**Notes on volume per atom and density of crystals of space group P-1**

The table below lists the volume per atom and density of 11 crystals of space group P-1, which I calculated with PBE in VASP. Unlike the other columns, the mean atomic mass follows directly from the formula.

```
crystal   volume per atom (Å³)  mean atomic mass (u)  density (g/cm³)
Sn                       27.58                118.71             7.15
Mg5Te2                   27.57                 53.82             3.24
Sr2AlO                   26.09                 54.56             3.47
MgS                      24.07                 28.18             1.94
Nb2PdSe4                 20.22                 86.87             7.13
Mg3Cd2S5                 19.24                 45.80             3.95
SnO2                     16.28                 50.24             5.12
NaCuH4                   13.78                 15.09             1.82
AlNi                     12.48                 42.84             5.70
MgO                      11.38                 20.15             2.94
VAl4N5                    8.54                 22.89             4.45
```

On the whole, the mean atomic mass is higher where the density is higher. I note AlNi against Sr2AlO as an exception: the density is 5.70 g/cm³ vs. 3.47 g/cm³, so the density of AlNi is higher, while its mean atomic mass, 42.84 u, is lower than the 54.56 u I get for Sr2AlO. Why Sr2AlO is less dense than AlNi despite its heavier atoms: each atom takes up more room (26.09 Å³ against 12.48 Å³). As density is mean atomic mass over volume per atom, this is the whole explanation. Among the entries, 4 crystals contain magnesium. Their mean density is 3.02 g/cm³, while the others average 4.98 g/cm³. I get the highest density for Sn, at 7.15 g/cm³, and the lowest density for NaCuH4, at 1.82 g/cm³.

The densities are PBE values. Because PBE usually gives slightly larger volumes than measured, they are probably slightly low.